## Density and volume per atom of selected crystals that contain tungsten

For 7 crystals that contain tungsten, the density and volume per atom given below were computed with SIESTA at the BLYP level. Unlike the other columns, the mean atomic mass is determined by the formula alone and not by the calculations.

| crystal | structure | density (g/cm³) | mean atomic mass (u) | volume per atom (Å³) |
|---|---|---|---|---|
| WSnO5 | I4mm | 4.6 | 54.65 | 19.906 |
| WMoO6 | P4mm | 5.3 | 46.97 | 14.841 |
| CrOsW2O12 | Imm2 | 6.0 | 50.12 | 13.925 |
| ZrTiW2C4 | C2/m | 10.1 | 69.35 | 11.448 |
| ZrNbW2C4 | C2/m | 10.6 | 74.98 | 11.739 |
| ZrHfW2C4 | C2/m | 11.9 | 85.68 | 11.935 |
| W2MoN3 | Amm2 | 13.0 | 84.28 | 10.757 |

A larger volume per atom is, for the most part, accompanied by a lower density. A counterexample is given by ZrHfW2C4 and ZrTiW2C4. With a volume per atom of 11.935 Å³, ZrHfW2C4 exceeds ZrTiW2C4 (11.448 Å³) in this respect, but its density, 11.9 g/cm³, is higher than the 10.1 g/cm³ found for ZrTiW2C4. Density depends on both mean atomic mass and volume per atom. In the case of ZrHfW2C4 and ZrTiW2C4, the larger volume per atom of ZrHfW2C4 is more than offset by its mean atomic mass of 85.68 u, compared with 69.35 u for ZrTiW2C4, so that ZrHfW2C4 is the denser of the two.